# Crystals that contain scandium, computed formation energy, band gap and volume per atom

The table lists formation energy, band gap and volume per atom for 12 crystals that contain scandium, calculated with PBEsol in SIESTA 5.4.2.

| crystal | structure | formation energy (eV/atom) | band gap (eV) | volume per atom (Å³) |
|---|---|---|---|---|
| ScPb2BiS6 | Fm-3m | -0.405 | 0.000 | 25.572 |
| ScSb | rock salt | -0.998 | 0.000 | 24.610 |
| Sc3AlGa4P8 | Fmm2 | -0.566 | 1.067 | 22.309 |
| ScAl2GaP4 | Pm | -0.578 | 1.431 | 21.767 |
| BaScSiH | P-6m2 | -0.555 | 0.000 | 21.693 |
| ScAl3Ga4P8 | Fmm2 | -0.498 | 1.509 | 21.185 |
| ScAuSn | P6_3/mmc | -0.636 | 0.000 | 20.258 |
| Sc2GeSe | R-3m | -1.347 | 0.000 | 20.241 |
| Sc3C2Cl | P-3m1 | -1.141 | 0.377 | 14.644 |
| ScPb2BiO6 | P4/mmm | -1.602 | 0.000 | 14.494 |
| Sc2SnO5 | Cmcm | -3.018 | 3.209 | 13.517 |
| ScInO3 | I4/mcm | -2.071 | 1.543 | 12.730 |

The highest formation energy in the table belongs to ScPb2BiS6 (-0.405 eV/atom), the lowest to Sc2SnO5 (-3.018 eV/atom). The table shows a tendency for formation energy to follow volume per atom. Crystals with a larger volume per atom mostly have a higher formation energy. ScSb and ScAl3Ga4P8 break the pattern. Volume per atom: 24.610 Å³ for ScSb, 21.185 Å³ for ScAl3Ga4P8. Formation energy: -0.998 eV/atom for ScSb, -0.498 eV/atom for ScAl3Ga4P8, so the formation energy of ScSb is lower. Mean formation energy: -2.230 eV/atom for the 3 crystals that contain oxygen, -0.747 eV/atom for the rest.